Formation energy and volume per atom across crystals that contain selenium

The table lists the formation energy and volume per atom of 13 crystals that contain selenium, calculated with optPBE-vdW in VASP.

| crystal | structure | formation energy (eV/atom) | volume per atom (Å³) |
|---|---|---|---|
| Se3C4N5 | P-1 | 0.44 | 15.5 |
| Ti5Se3S | Cm | -1.14 | 18.0 |
| Ti3SeS5 | R3 | -1.43 | 20.5 |
| Nb3SeS5 | R3 | -1.12 | 20.6 |
| Hf5Se3S | Cm | -1.00 | 21.1 |
| Zr5Se3S | Cm | -1.21 | 22.0 |
| Zn2CdSe3 | I2_12_12_1 | -0.54 | 23.3 |
| MgCuAgSiSe4 | I-4 | -0.52 | 24.5 |
| Zn4AlGaAg2Se8 | Amm2 | -0.62 | 24.9 |
| ZnCd2Se3 | I2_12_12_1 | -0.53 | 25.0 |
| Sn2SeS3 | R-3m | -0.46 | 25.3 |
| ZnCd5Se6 | C2 | -0.53 | 25.9 |
| Sc2TeSe2 | R3m | -1.54 | 26.7 |

The table shows no clear relation between the volume per atom and the formation energy. Averaged over the 6 crystals that contain sulfur, the formation energy is -1.06 eV/atom. The other crystals average -0.55 eV/atom.